## A table of density of states near the Fermi level and pair interaction energy for point defects in crystals that contain aluminium

The density of states near the Fermi level and pair interaction energy shown below were not measured but calculated, with PBEsol in the unnamed plane-wave code, for 12 point defects in crystals that contain aluminium.

\begin{tabular}{lrrrr}
\hline
crystal & crystal structure & defect & DOS within 0.4 eV of the Fermi level (states/eV per atom) & pair interaction energy, negative for attraction (eV) \\
\hline
AlNi & CsCl type & close pair of Si dopants, cell of 32 atoms & 0.33 & 0.08 \\
AlRh & CsCl type & close pair of Co dopants, cell of 32 atoms & 0.35 & -0.05 \\
NbAl6W & I4/mmm & close pair of Zn dopants, cell of 32 atoms & 0.28 & 0.15 \\
Mn3Al10 & P6\_3/mmc & close pair of Ga dopants, cell of 26 atoms & 0.52 & -0.13 \\
Ca2Al7Cu & Cmm2 & middle pair of Sn dopants, cell of 30 atoms & 0.30 & 0.01 \\
TiAl & P4/mmm & far pair of Ge dopants, cell of 32 atoms & 0.83 & 0.05 \\
Al3Ni2 & P-3m1 & middle pair of Cu dopants, cell of 45 atoms & 0.26 & 0.00 \\
TaAlCo2 & Heusler & middle pair of Ir dopants, cell of 32 atoms & 0.63 & -0.02 \\
TiAl2 & I4\_1/amd & middle pair of Ge dopants, cell of 24 atoms & 0.50 & 0.08 \\
AlPd & CsCl type & middle pair of Ga dopants, cell of 32 atoms & 0.34 & 0.00 \\
ThAl2 & cubic Laves & middle pair of Zn dopants, cell of 24 atoms & 0.85 & 0.00 \\
AlB5Sb6 & P3m1 & far pair of Ge dopants, cell of 48 atoms & 0.17 & -0.22 \\
\hline
\end{tabular}

It is worth checking whether the density of states near the Fermi level and the pair interaction energy are related, but in this table there is no clear connection between them. Reading down the column, we find that the pair interaction energy is highest for NbAl6W (close pair of Zn dopants), at 0.15 eV, and lowest for AlB5Sb6 (far pair of Ge dopants), at -0.22 eV.